## Calculated values: band gap, density of states near the Fermi level and bulk modulus of crystals that contain sodium

We calculated the band gap, density of states near the Fermi level and bulk modulus of 6 crystals that contain sodium with r2SCAN in GPAW 26.7.0. The table collects the results.

| crystal | structure | band gap (eV) | DOS within 0.2 eV of the Fermi level (states/eV per atom) | bulk modulus (GPa) |
|---|---|---|---|---|
| NaTiAs | P4/nmm | 0.00 | 0.8 | 49.1 |
| NaHg | CsCl type | 0.00 | 0.4 | 21.8 |
| NaPb | P4/mmm | 0.00 | 0.4 | 28.4 |
| NaPb3 | Cu3Au type | 0.00 | 0.5 | 37.4 |
| NaBi3 | Cu3Au type | 0.00 | 0.5 | 44.4 |
| NaSb | P4/mmm | 0.00 | 0.3 | 36.8 |

Among these crystals, NaTiAs has the highest bulk modulus, at 49.1 GPa, and NaHg the lowest bulk modulus, at 21.8 GPa. Where the density of states near the Fermi level is higher, the bulk modulus is mostly higher as well. NaHg runs against this tendency: its density of states near the Fermi level is higher than that of NaSb (0.4 states/eV per atom vs. 0.3 states/eV per atom), but its bulk modulus is lower (21.8 GPa vs. 36.8 GPa).